**Density and volume per atom of crystals of space group Pmmm**

We ran PBEsol calculations in Quantum ESPRESSO 7.5 for 11 crystals of space group Pmmm and report their density and volume per atom in the following table. Unlike the other columns, the mean atomic mass is simply worked out from the formula.

```
crystal,mean atomic mass (u),density (g/cm³),volume per atom (Å³)
SiGeO4,27.5,5.3,8.60
Al4CoNi2Cu,43.5,6.1,11.87
NaZnHBr2,49.8,4.3,19.39
TiPdSi2,52.6,6.3,13.83
Ti3NbSi2Ge2,54.7,6.0,15.18
Hf3TiO8,59.3,9.6,10.29
Co3Ag,71.2,9.8,12.10
Mn3In2Ru3C2,72.2,9.4,12.68
Ta2NbVSe8,94.8,7.1,22.04
Ge3SnTe4,105.9,6.5,27.05
InNiAu2,141.9,14.7,16.04
```

At the top of the range in density sits InNiAu2 with 14.7 g/cm³, and at the bottom NaZnHBr2 with 4.3 g/cm³. In most cases, the crystal with the higher density also has the higher mean atomic mass. An example that does not fit is Hf3TiO8, whose density (9.6 g/cm³) is higher than that of Ge3SnTe4 (6.5 g/cm³), although its mean atomic mass (59.3 u) is lower than that of Ge3SnTe4 (105.9 u). Ge3SnTe4 ends up less dense than Hf3TiO8 despite its heavier atoms. Each atom of Ge3SnTe4 occupies 27.05 Å³, against 10.29 Å³ for Hf3TiO8, and because density is mean atomic mass over volume per atom, that difference in volume decides the comparison. Splitting the table helps here: 3 crystals contain silicon, with a mean density of 5.9 g/cm³, while the other crystals average 8.4 g/cm³.

Not every crystal here is known to be makeable. Calculations of this kind cannot show that, and some of these crystals exist only on paper.